## Nitrogen interstitials in crystals that contain boron: maximum shift of a host atom and defect formation energy

This page collects calculated maximum shift of a host atom and defect formation energy for 6 nitrogen interstitials in crystals that contain boron. The calculations were carried out in UPET 0.3.1 at the PET-OMAD-S level.

```
crystal,crystal structure,defect,max. shift of a host atom (Å),defect formation energy (eV)
VB2,P6/mmm,"N interstitial, cell of 25 atoms",0.19,4.34
NbB2,P6/mmm,"N interstitial, cell of 25 atoms",0.32,4.15
TiB2,P6/mmm,"N interstitial, cell of 25 atoms",0.12,3.81
NiB,Cmcm,"N interstitial, cell of 25 atoms",0.62,3.78
Al8BC5,R-3m,"N interstitial, cell of 43 atoms",0.54,-1.36
Be2B,antifluorite,"N interstitial, cell of 49 atoms",2.06,-2.40
```

For the N interstitial in VB2, a defect formation energy of 4.34 eV is calculated, which is the highest in the table. The lowest defect formation energy is that of the N interstitial in Be2B, −2.40 eV. Crystals with a higher defect formation energy tend to have a smaller maximum shift of a host atom. An exception is found for the N interstitial in VB2 and the N interstitial in TiB2: the defect formation energy of the N interstitial in VB2 is higher (4.34 eV against 3.81 eV), yet its maximum shift of a host atom is larger (0.19 Å against 0.12 Å).